Volume per atom, maximum atomic spin moment and formation energy of crystals of four elements

This table reports the volume per atom, maximum atomic spin moment and formation energy of 13 crystals of four elements, calculated with PBE+U using VASP. The mean atomic mass is not a calculated result but follows directly from the chemical formula.

```
crystal,structure,volume per atom (Å³),mean atomic mass (u),max. spin moment of an atom (μB),formation energy (eV/atom)
BaSr3Ni4F16,Cm,14.3,39.12,1.8,-3.28
Sr3AlCoO6,R-3c,12.7,40.43,0.0,-2.80
CsVAgF6,Imma,18.2,45.08,1.2,-2.70
CrTlSnF7,Cmcm,15.8,50.81,3.8,-2.68
SrCaV4O8,Imm2,14.8,32.82,1.9,-2.60
ScVGe2O7,Cmme,10.9,32.10,1.9,-2.58
KNaNiF5,C2/m,14.0,26.97,2.3,-2.50
Ba3MnCoO6,R-3c,14.9,56.53,4.2,-2.40
Ca2Mn2CuO5,Cmmm,13.0,33.36,4.4,-2.19
Li4Cr3BiO8,R-3m,10.4,32.55,3.0,-2.12
MgFeAs2O7,C2,12.5,31.09,3.8,-2.00
CoNiCu2F6,R-3,11.9,35.87,2.8,-1.81
SrGdSi4N7,P6_3mc,12.3,35.02,6.8,-1.42
```

Moving to entries with a larger maximum atomic spin moment, one usually finds that the formation energy is higher as well. One deviation concerns Ba3MnCoO6 and CoNiCu2F6, where the maximum atomic spin moment is larger for Ba3MnCoO6 (4.2 μB, compared with 2.8 μB for CoNiCu2F6) but the formation energy of Ba3MnCoO6 (-2.40 eV/atom) is lower than that of CoNiCu2F6 (-1.81 eV/atom). On average, crystals that contain vanadium (3 of them) show a maximum atomic spin moment of 1.7 μB, and the others one of 3.3 μB. With 6.8 μB, SrGdSi4N7 shows the largest maximum atomic spin moment in the table, while the smallest maximum atomic spin moment, 0.0 μB, belongs to Sr3AlCoO6. Whether each of these crystals can actually be made is not shown by such calculations. Some are known only on paper.